Below are substitution energy, distance to the site's neighbours and change in volume per atom of 9 point defects in crystals that contain indium. All values were calculated in Quantum ESPRESSO 7.5 with PBEsol.

| crystal | crystal structure | defect | substitution energy (eV) | mean distance to neighbours (Å) | change in volume (%) |
|---|---|---|---|---|---|
| Ga2InN3 | P3m1 | Sn-doped, cell of 36 atoms | 0.340 | 2.0539 | 0.146 |
| LiIn2AgTe4 | I-4 | Na-doped, cell of 32 atoms | 0.444 | 2.9378 | 2.013 |
| TaInS2 | P-6m2 | Br-doped, cell of 36 atoms | 0.633 | 2.6069 | 1.523 |
| TiNbInC | P-6m2 | Ag-doped, cell of 32 atoms | 0.909 | 3.0567 | -0.187 |
| AlGaIn2O6 | R3 | Sn-doped, cell of 40 atoms | 1.727 | 2.0857 | 2.565 |
| GaIn2N3 | P3m1 | Zn-doped, cell of 36 atoms | 2.052 | 2.0958 | -0.085 |
| InN | wurtzite | C-doped, cell of 36 atoms | 3.285 | 2.1598 | 0.448 |
| Sc2AlInN4 | Pmm2 | Sn-doped, cell of 32 atoms | 3.449 | 2.2366 | 1.920 |
| MgAlInO4 | R3m | Pb-doped, cell of 28 atoms | 6.823 | 2.1824 | 6.045 |

- Ag-doped TiNbInC has the largest distance to the site's neighbours (3.0567 Å), Sn-doped Ga2InN3 the smallest distance to the site's neighbours (2.0539 Å).
- Here the distance to the site's neighbours says little about the change in volume per atom.
- The 3 crystals that contain gallium have a mean distance to the site's neighbours of 2.0785 Å, the others one of 2.5300 Å.
- For C-doped InN the distance to the site's neighbours is 2.1598 Å and the change in volume per atom 0.448 %, for Pb-doped MgAlInO4 they are 2.1824 Å and 6.045 %. Similar distance to the site's neighbours, clearly different change in volume per atom.

The defects are neutral, and their energies refer to atoms exchanged with the pure elements.